### Crystals that contain silicon compared by formation energies

The formation energies listed here for 15 crystals that contain silicon are calculated values (PET-MAD-S 1.6, UPET 0.3.1). The mean atomic mass follows directly from each formula and is not an output of the calculations.

```
crystal	mean atomic mass (u)	formation energy (eV/atom)
InSi (CsCl type)	71	0.59
Si4C (Imma)	25	0.49
TaSi4Ge4C (R3m)	60	0.33
Si5Ge2C (Pm)	37	0.26
Si2Ge2SnC (P3m1)	55	0.24
Si7C (P3m1)	26	0.24
TiSi2Ge4Sn (P222_1)	64	0.18
Zr2Si3Ge5 (R3m)	63	0.14
Si7Ge3Sn2 (Cm)	54	0.11
Ru2SiC (P2_1)	61	0.08
Hf2WMoSi4 (Pmm2)	94	-0.26
Ti2WMoSi4 (Pmm2)	61	-0.30
ZrTi2NbSi4 (Pmmm)	49	-0.46
TiSi2 (Fddd)	35	-0.53
Nb5Si3 (P6_3/mcm)	69	-0.63
```

No pattern connecting mean atomic mass and formation energy emerges from this table. InSi has the highest formation energy in the table (0.59 eV/atom), and Nb5Si3 has the lowest formation energy (−0.63 eV/atom). Mean formation energy: −0.28 eV/atom for the 4 crystals that contain titanium, 0.14 eV/atom for the remaining ones.